# Volume per atom, density of states near the Fermi level and density for a set of crystals of space group P4/mmm

Below are volume per atom, density of states near the Fermi level and density of 16 crystals of space group P4/mmm, calculated with mBEEF using VASP. Only the mean atomic mass is not calculated. It is fixed by the formula.

| crystal | volume per atom (Å³) | DOS within 0.2 eV of the Fermi level (states/eV per atom) | density (g/cm³) | mean atomic mass (u) |
|---|---|---|---|---|
| TiNbN2 | 10.05 | 0.45 | 6.974 | 42.20 |
| Ca2TaFeO6 | 12.26 | 0.13 | 5.594 | 41.29 |
| LuGa5Co | 16.32 | 0.27 | 8.467 | 83.22 |
| BaCaTa2O6 | 13.17 | 0.24 | 8.008 | 63.53 |
| BaSrTa2O6 | 13.38 | 0.24 | 8.473 | 68.28 |
| TiRh | 14.56 | 1.09 | 8.598 | 75.39 |
| BaTa2PbO6 | 13.48 | 0.33 | 9.888 | 80.24 |
| Al3NiCu2 | 12.37 | 0.21 | 5.968 | 44.46 |
| Ba2TaFeO6 | 13.56 | 0.16 | 7.438 | 60.74 |
| TaAu3 | 16.85 | 0.50 | 19.014 | 192.96 |
| YGa5Co | 16.82 | 0.27 | 7.001 | 70.92 |
| Al4Ni3Ru | 11.99 | 0.33 | 6.668 | 48.13 |
| TaCo2Ru | 12.41 | 0.81 | 13.374 | 99.97 |
| NbCo2Ru | 12.45 | 0.82 | 10.399 | 77.96 |
| NbAu3 | 16.93 | 0.53 | 16.769 | 170.95 |
| Al3NiRh2 | 12.58 | 0.38 | 7.602 | 57.58 |

At the top of the range in volume per atom stands NbAu3 with 16.93 Å³. At the bottom stands TiNbN2 with 10.05 Å³. As a rule, the entries with a higher mean atomic mass are also those with a larger volume per atom. Compare TaCo2Ru with Ba2TaFeO6. TaCo2Ru has the higher mean atomic mass, 99.97 u against 60.74 u, and still its volume per atom of 12.41 Å³ is smaller than the 13.56 Å³ of Ba2TaFeO6.